For each of the 17 single layers below, the effective hole mass and minimum direct gap were calculated with PBE+D3(BJ), using VASP.

```json
[
  {"crystal": "SrIBr", "hole mass (mₑ)": 0.89, "minimum direct gap (eV)": 4.49},
  {"crystal": "MgZnBr4", "hole mass (mₑ)": 0.82, "minimum direct gap (eV)": 3.61},
  {"crystal": "Mg4H2O5", "hole mass (mₑ)": 0.76, "minimum direct gap (eV)": 2.63},
  {"crystal": "BiTeI", "hole mass (mₑ)": 0.79, "minimum direct gap (eV)": 1.99},
  {"crystal": "Si2AsP", "hole mass (mₑ)": 0.37, "minimum direct gap (eV)": 1.72},
  {"crystal": "Cd2SbPS6", "hole mass (mₑ)": 0.61, "minimum direct gap (eV)": 1.61},
  {"crystal": "Al6Te3Se2S", "hole mass (mₑ)": 1.87, "minimum direct gap (eV)": 1.54},
  {"crystal": "W2TeSe3", "hole mass (mₑ)": 0.48, "minimum direct gap (eV)": 1.47},
  {"crystal": "Sc2BiSbTe2Se4", "hole mass (mₑ)": 0.41, "minimum direct gap (eV)": 1.41},
  {"crystal": "Hf3TeS5", "hole mass (mₑ)": 0.25, "minimum direct gap (eV)": 1.38},
  {"crystal": "In4TeSeS2", "hole mass (mₑ)": 0.27, "minimum direct gap (eV)": 1.37},
  {"crystal": "GaIn5Te2Se4", "hole mass (mₑ)": 0.24, "minimum direct gap (eV)": 1.08},
  {"crystal": "Hf2SeS3", "hole mass (mₑ)": 0.22, "minimum direct gap (eV)": 0.90},
  {"crystal": "Zr2Hf2Se3S5", "hole mass (mₑ)": 0.20, "minimum direct gap (eV)": 0.70},
  {"crystal": "Hf2TiS6", "hole mass (mₑ)": 0.22, "minimum direct gap (eV)": 0.58},
  {"crystal": "ZrHfSe4", "hole mass (mₑ)": 0.17, "minimum direct gap (eV)": 0.41},
  {"crystal": "GeSn2Se4S2", "hole mass (mₑ)": 0.38, "minimum direct gap (eV)": 0.38}
]
```

In terms of effective hole mass, Al6Te3Se2S comes top with 1.87 mₑ and ZrHfSe4 bottom with 0.17 mₑ. There is a broad tendency for the minimum direct gap and the effective hole mass to rise together, with some exceptions. Mg4H2O5 and Al6Te3Se2S run against this trend. The minimum direct gap of Mg4H2O5 is larger (2.63 eV versus 1.54 eV), while its effective hole mass is smaller (0.76 mₑ versus 1.87 mₑ). Crystals that contain hafnium, of which there are 5, have a mean effective hole mass of 0.21 mₑ. The rest average 0.66 mₑ.